# Results for crystals of space group I-4m2: density and mean nearest-neighbour distance

For 9 crystals of space group I-4m2, the density and mean nearest-neighbour distance come from calculations with GFN1-xTB in tblite 0.8.0. The table collects them. The mean atomic mass column is not computed. It is fixed by the chemical formula.

| crystal | density (g/cm³) | mean nearest-neighbour distance (Å) | mean atomic mass (u) |
|---|---|---|---|
| Al5As2P3 | 2.9 | 2.39 | 38 |
| Al5In2P7 | 3.0 | 2.43 | 42 |
| Ga5As2P3 | 4.3 | 2.45 | 59 |
| Ga2In3P5 | 4.3 | 2.49 | 64 |
| AlIn2AsP2 | 4.4 | 2.49 | 66 |
| In5AsP4 | 4.8 | 2.59 | 77 |
| Al2Ga2InAs5 | 4.8 | 2.46 | 68 |
| In5As2P3 | 5.0 | 2.59 | 82 |
| Ge4Sn | 5.3 | 2.54 | 82 |

Consider the series Al5As2P3 2.39 Å, Ga5As2P3 2.45 Å, In5As2P3 2.59 Å. One element moves down its group, and the mean nearest-neighbour distance goes up each time. As a tendency, the mean nearest-neighbour distance is larger in crystals whose mean atomic mass is higher. Al2Ga2InAs5 and Ga2In3P5 break the tendency. With 68 u, Al2Ga2InAs5 has a higher mean atomic mass than Ga2In3P5, which has 64 u. Yet the mean nearest-neighbour distance of Al2Ga2InAs5, 2.46 Å, is smaller than that of Ga2In3P5, 2.49 Å.